Density, bulk modulus and mean nearest-neighbour distance of crystals of three elements, as calculated

Let's start with the table. It holds the density, bulk modulus and mean nearest-neighbour distance of 13 crystals of three elements, all computed with PBE in VASP.

```
crystal,density (g/cm³),bulk modulus (GPa),mean nearest-neighbour distance (Å)
Na3TlTe3 (Pm-3m),4.3,21.3,3.16
GePbSe2 (P4/mmm),6.8,51.9,2.99
MgCdTe2 (R3m),4.6,34.7,2.83
TiOsTe (half-Heusler),10.3,159.7,2.67
In4As3P (I-42m),5.2,51.1,2.63
CaPdBr6 (R-3),4.3,19.7,2.57
Al2BiAs (P3m1),5.0,49.3,2.57
AlGaSe3 (R32),5.1,68.8,2.56
Al3CuPt (P3m1),7.1,124.3,2.49
Ca3ZnO4 (Pm-3m),3.9,112.8,2.37
Zr3GeO8 (Immm),5.4,192.0,2.00
RhIrO4 (Cmmm),9.2,249.7,1.97
AlB3N4 (P-43m),3.4,305.1,1.65
```

- The mean nearest-neighbour distance spans from 1.65 Å for AlB3N4 up to 3.16 Å for Na3TlTe3.
- If you sort by bulk modulus, the mean nearest-neighbour distance tends to drop as you go along. It is a tendency, not a strict rule.
- One pair that breaks the pattern is GePbSe2 and CaPdBr6. The bulk modulus of GePbSe2 is 51.9 GPa and that of CaPdBr6 is 19.7 GPa, yet the mean nearest-neighbour distance of GePbSe2, 2.99 Å, is larger than the 2.57 Å of CaPdBr6.
- Look also at TiOsTe and AlGaSe3. Here TiOsTe has the higher bulk modulus, 159.7 GPa against 68.8 GPa, while its mean nearest-neighbour distance, at 2.67 Å, is larger than that of AlGaSe3, which is 2.56 Å.